**Computed formation energy, elastic constant C44 and Debye temperature, crystals of space group I-4m2 that contain copper**

Given: the formation energy, elastic constant C44 and Debye temperature of 8 crystals of space group I-4m2 that contain copper, as calculated with PET-OMat-S in UPET 0.3.1.

```
crystal     formation energy (eV/atom)  C44 (GPa)  elastic Debye temperature (K)
CoCuRhMo                         0.084      117.3                         387.27
CoNi2Cu                          0.074      113.9                         437.35
CoNiCuMo                         0.115      103.7                         400.34
CoNiCu2                          0.116       97.0                         403.53
TiCu2Ag                          0.045       74.4                         270.06
Al2CuAsS2                       -0.668       47.1                         390.56
Al2CuAsSe2                      -0.567       41.9                         320.12
Al2CuAsTe2                      -0.379       36.6                         272.36
```

The highest formation energy belongs to CoNiCu2, at 0.116 eV/atom, and the lowest formation energy to Al2CuAsS2, at -0.668 eV/atom. As a tendency, the elastic constant C44 is higher where the formation energy is higher. An exception: CoNiCu2 has a higher formation energy than CoCuRhMo (0.116 eV/atom against 0.084 eV/atom), and still its elastic constant C44 of 97.0 GPa is lower than that of CoCuRhMo, 117.3 GPa. Split the table: 3 crystals contain arsenic, with a mean formation energy of -0.538 eV/atom. The others average 0.087 eV/atom. The formation energy grows at every step along Al2CuAsS2 -0.668 eV/atom, Al2CuAsSe2 -0.567 eV/atom, Al2CuAsTe2 -0.379 eV/atom, where one element moves down its group.